Crystals that contain thallium and their calculated Poisson's ratio, shear modulus and elastic constant C13

The following table covers 12 crystals that contain thallium. Their Poisson's ratio, shear modulus and elastic constant C13 are not measured values but results of SevenNet-l3i5 calculations that I carried out with SevenNet.

```
crystal,structure,Poisson's ratio,shear modulus (GPa),C13 (GPa)
TlBiSeO,P4/mmm,0.37,20,40.3
In2TlP3,P3m1,0.24,32,24.8
AlTlSeS,R3m,0.30,21,28.4
InTlP2,R3m,0.23,29,20.2
InTlAs2,P-4m2,0.33,16,32.4
GaTlSb2,P-4m2,0.37,11,30.0
InTlSeS,R3m,0.32,18,30.2
Al2TlCuO4,P-6m2,0.32,58,38.3
Tl3As5O9,P31m,0.24,3,3.1
TlCu3O2,R-3m,0.43,8,43.0
AlTlCdTe4,I-4,0.29,11,17.4
Cs4NbTlBr12,R-3m,0.31,3,4.9
```

The elastic constant C13 ranges from 3.1 GPa for Tl3As5O9 to 43.0 GPa for TlCu3O2. As a tendency, the elastic constant C13 and the Poisson's ratio rise together: the crystals whose elastic constant C13 is higher are mostly those whose Poisson's ratio is higher. Compared with Cs4NbTlBr12, In2TlP3 has a higher elastic constant C13, 24.8 GPa against 4.9 GPa. Its Poisson's ratio, however, is lower: 0.24 for In2TlP3 and 0.31 for Cs4NbTlBr12.